Crystals that contain tantalum: computed net spin moment per atom and formation energy

We look at 9 crystals that contain tantalum in this table. The net spin moment per atom and formation energy were calculated with PBE, using VASP 6.6.1. No calculation is behind the mean atomic mass. You can read it off the formula.

| crystal | structure | net moment per atom (μB) | formation energy (eV/atom) | mean atomic mass (u) |
|---|---|---|---|---|
| Ta3Ga2CoC | Fd-3m | 0.000 | -0.50 | 107.61 |
| Ti13Ta9Ni8 | R3m | 0.000 | -0.07 | 90.68 |
| TaMnSi | Ima2 | 0.002 | -0.56 | 87.99 |
| TaCo8NiMo2 | Pmm2 | 0.200 | -0.10 | 75.25 |
| Ta2NbAlCo8 | P3m1 | 0.246 | -0.23 | 79.44 |
| TaCrP | Pnma | 0.461 | -0.68 | 87.97 |
| TaFe9W2 | R-3m | 0.478 | 0.04 | 87.60 |
| BaSrTbTaO6 | F-43m | 0.600 | -3.12 | 66.08 |
| GdTaP2Cl2 | R-3m | 1.163 | -0.60 | 78.51 |

Compare the mean atomic mass with the net spin moment per atom. On the whole, a higher mean atomic mass comes with a smaller net spin moment per atom. The tendency does not always hold. For TaFe9W2 the mean atomic mass is 87.60 u, for TaCo8NiMo2 it is 75.25 u. The net spin moment per atom of TaFe9W2 is 0.478 μB, which is larger than the 0.200 μB of TaCo8NiMo2. Compare Ta2NbAlCo8 with GdTaP2Cl2. The mean atomic mass is almost equal (79.44 u and 78.51 u). The net spin moment per atom is not: 0.246 μB for Ta2NbAlCo8, 1.163 μB for GdTaP2Cl2.